Transverse speed of sound, shear modulus and formation energy across a set of crystals that contain chlorine

We start from 11 crystals that contain chlorine. For each of them the table gives the transverse speed of sound, shear modulus and formation energy, calculated at the PET-OMAD-S level with UPET.

```json
[
  {"crystal": "Li4H3Cl (Pm-3m)", "transverse speed of sound (km/s)": 4.87, "shear modulus (GPa)": 29, "formation energy (eV/atom)": -0.672},
  {"crystal": "Li4HCl3 (Pm-3m)", "transverse speed of sound (km/s)": 3.58, "shear modulus (GPa)": 24, "formation energy (eV/atom)": -1.442},
  {"crystal": "K4H3Cl (Pm-3m)", "transverse speed of sound (km/s)": 2.58, "shear modulus (GPa)": 10, "formation energy (eV/atom)": -0.634},
  {"crystal": "Sn2NCl (R-3m)", "transverse speed of sound (km/s)": 1.80, "shear modulus (GPa)": 20, "formation energy (eV/atom)": -0.051},
  {"crystal": "Cs2Cd2Br5Cl (I4/mmm)", "transverse speed of sound (km/s)": 1.70, "shear modulus (GPa)": 14, "formation energy (eV/atom)": -1.385},
  {"crystal": "CsRb2Cl3 (P-3m1)", "transverse speed of sound (km/s)": 1.68, "shear modulus (GPa)": 10, "formation energy (eV/atom)": -1.952},
  {"crystal": "Ba2SbCl (R-3m)", "transverse speed of sound (km/s)": 1.66, "shear modulus (GPa)": 13, "formation energy (eV/atom)": -1.612},
  {"crystal": "CsKPdCl4 (Imma)", "transverse speed of sound (km/s)": 1.52, "shear modulus (GPa)": 7, "formation energy (eV/atom)": -1.424},
  {"crystal": "CsK3I2Cl2 (I4/mmm)", "transverse speed of sound (km/s)": 1.49, "shear modulus (GPa)": 7, "formation energy (eV/atom)": -1.750},
  {"crystal": "CsSnI2Cl (P4/mmm)", "transverse speed of sound (km/s)": 1.40, "shear modulus (GPa)": 8, "formation energy (eV/atom)": -1.207},
  {"crystal": "Cs2BrCl (P-3m1)", "transverse speed of sound (km/s)": 1.25, "shear modulus (GPa)": 6, "formation energy (eV/atom)": -1.948}
]
```

Crystals with a higher shear modulus mostly have a higher transverse speed of sound as well, although this is a tendency rather than a strict rule. Cs2Cd2Br5Cl and K4H3Cl go against this. The shear modulus is higher for Cs2Cd2Br5Cl (14 GPa) than for K4H3Cl (10 GPa), whereas the transverse speed of sound of Cs2Cd2Br5Cl, 1.70 km/s, is lower than that of K4H3Cl, 2.58 km/s. The shear modulus is highest for Li4H3Cl, at 29 GPa, and lowest for Cs2BrCl, at 6 GPa. If we take only the 6 crystals that contain caesium, we find a mean shear modulus of 9 GPa, compared with 19 GPa for all others.